For 14 crystals of space group P-3m1, the table gives the mean nearest-neighbour distance and transverse speed of sound as calculated with PET-OMAD-S in UPET 0.3.1.

```
crystal	mean nearest-neighbour distance (Å)	transverse speed of sound (km/s)
Hf2VN3	2.1646	3.29
TaNbN2	2.2137	3.87
Lu2ScZn9	2.8452	2.06
BeAl2Rh3	2.4918	3.45
SrIn2H2	2.0797	2.04
PdPtTe2	2.7885	1.47
Ti2VC2N	2.0921	5.74
CaAl2C2	2.1774	5.89
ZrHf2C2N	2.2740	3.84
Pb3Te2S	3.0976	1.53
Mg2AlGaAu4	2.6908	1.90
Ga3NiRu2	2.5305	2.87
CdPb2Te3	3.1130	1.45
NbGaTe2	2.8945	1.48
```

As a tendency, the mean nearest-neighbour distance is smaller in those crystals whose transverse speed of sound is higher. ZrHf2C2N and SrIn2H2 go against this tendency: ZrHf2C2N has the higher transverse speed of sound of the two (3.84 km/s against 2.04 km/s), yet its mean nearest-neighbour distance, 2.2740 Å, is larger than that of SrIn2H2, 2.0797 Å. A nearly equal transverse speed of sound, 2.06 km/s for Lu2ScZn9 and 2.04 km/s for SrIn2H2, does not mean a similar mean nearest-neighbour distance. The values are 2.8452 Å and 2.0797 Å.